**Calculated mean nearest-neighbour distance and surface energy of films that contain sulfur**

We report the mean nearest-neighbour distance and surface energy of 11 films that contain sulfur, calculated at the MACE-MPA-0 level with MACE 0.3.16.

\begin{tabular}{lrrrr}
\hline
crystal & crystal structure & film & mean nearest-neighbour distance (Å) & surface energy (J/m²) \\
\hline
Sn2Pb3Se4S(11-20) & R3m & 8.5 Å & 2.79 & 0.17 \\
ZnCd2Se2S(100) & I-4m2 & 8.4 Å & 2.50 & 0.29 \\
MgCdSeS(11-20) & R3m & 6.2 Å & 2.49 & 0.39 \\
Zr2HfS6(11-20) & P-3m1 & 9.4 Å & 2.48 & 0.12 \\
MgZnCd2S4(11-20) & P3m1 & 8.0 Å & 2.41 & 0.32 \\
Li3AlGa2Se3S3(010) & Cm & 5.5 Å & 2.39 & 0.43 \\
Zn3Cd2S5(11-20) & R3m & 7.8 Å & 2.36 & 0.31 \\
NiS(10-10) & NiAs type & 11.9 Å & 2.35 & 0.53 \\
ZnS(110) & zinc blende & 9.5 Å & 2.32 & 0.45 \\
MnS2(001) & Pa-3 & 5.5 Å & 2.25 & 0.67 \\
Na2SO4(001) & Fddd & 15.6 Å & 1.74 & 0.34 \\
\hline
\end{tabular}

The surface energy and the mean nearest-neighbour distance broadly move in opposite directions: where the former is higher, the latter is usually smaller. MgCdSeS(11-20) and Zn3Cd2S5(11-20) run counter to this tendency. The surface energy of MgCdSeS(11-20) (0.39 J/m²) exceeds that of Zn3Cd2S5(11-20) (0.31 J/m²), whereas the mean nearest-neighbour distance of MgCdSeS(11-20) (2.49 Å) is larger than that of Zn3Cd2S5(11-20) (2.36 Å). MnS2(001) shows the highest surface energy of the set (0.67 J/m²). At the other end lies Zr2HfS6(11-20), with 0.12 J/m².